Crystals that contain indium compared by densities of states near the Fermi level

For 11 crystals that contain indium, the following table gives the densities of states near the Fermi level as calculated with LDA in Quantum ESPRESSO 7.5. The structures used here come from an earlier relaxation with r2SCAN. The mean atomic mass is included for reference and follows from the formula alone.

| crystal | structure | DOS within 0.2 eV of the Fermi level (states/eV per atom) | mean atomic mass (u) |
|---|---|---|---|
| GaInAsN | R3m | 0.270 | 68.4 |
| InAu2 | P6_3/mmc | 0.279 | 169.6 |
| YIn4N5 | I4/mmm | 0.130 | 61.8 |
| In4NiCu | P4/mmm | 0.362 | 96.9 |
| In2Au2Pd | P-3m1 | 0.376 | 146.0 |
| In4Au3Sn2 | P3m1 | 0.358 | 143.1 |
| In4NiPd | P4/mmm | 0.433 | 104.1 |
| InCd2N | R-3m | 0.397 | 88.4 |
| Nb6InSn | Pm-3 | 1.543 | 98.9 |
| ZnIn2GeO6 | P4/mmm | 0.193 | 46.4 |
| Ca3In | Fm-3m | 0.712 | 58.8 |

In this table, the mean atomic mass and the density of states near the Fermi level show no clear relation to each other. Looking down the density of states near the Fermi level column, the largest value belongs to Nb6InSn (1.543 states/eV per atom) and the smallest to YIn4N5 (0.130 states/eV per atom).